We worked through 17 point defects in crystals that contain oxygen in UPET 0.3.1, computing the change in volume per atom and distance to the site's neighbours of each with PET-OMat-S, and the results went into the table below.

| crystal | crystal structure | defect | change in volume (%) | mean distance to neighbours (Å) |
|---|---|---|---|---|
| Ba2H3NO6 | P-62m | La-doped, cell of 24 atoms | -6.637 | 2.75 |
| GeSnO4 | Pmn2_1 | Si-doped, cell of 24 atoms | -5.326 | 1.85 |
| K2ZrWO6 | P4/mmm | Ge-doped, cell of 40 atoms | -2.644 | 2.01 |
| MgO2 | Pa-3 | Be-doped, cell of 48 atoms | -2.350 | 1.92 |
| LiNbO3 | R-3 | Zn-doped, cell of 40 atoms | -1.173 | 2.17 |
| CaTiGeO5 | C2/c | V-doped, cell of 32 atoms | -0.593 | 1.98 |
| CaPtB2O6 | R-3 | Ga-doped, cell of 40 atoms | -0.494 | 2.02 |
| LiTa2AgO6 | R3 | W-doped, cell of 40 atoms | -0.024 | 2.01 |
| LiInO2 | I4_1/amd | 12.5% Ti | 0.027 | 2.02 |
| SiO2 | rutile | 3.12% N, +1% biaxial strain in the (001) plane | 0.262 | 1.81 |
| Sc2O3 | C2/m | N-doped, cell of 30 atoms | 0.750 | 2.11 |
| YNbO4 | C2/c | 12.5% N | 1.048 | 1.98 |
| MgSiO3 | C2/m | Cl-doped, cell of 30 atoms | 1.309 | 2.07 |
| Na2LiRh3O6 | C2/m | F-doped, cell of 36 atoms | 1.612 | 2.31 |
| SiGeO4 | Cmmm | Ga-doped, +1% biaxial strain in the (001) plane, cell of 24 atoms | 2.300 | 1.96 |
| MgZn2O3 | P3m1 | 25% Ga | 2.347 | 2.01 |
| NaFeO2 | R-3m | P-doped, cell of 28 atoms | 5.549 | 2.35 |

Looking down the distance to the site's neighbours column, La-doped Ba2H3NO6 came out on top with 2.75 Å, while SiO2 with 3.12% N was at the other end with 1.81 Å. Knowing the distance to the site's neighbours of a crystal in this set told us little about its change in volume per atom.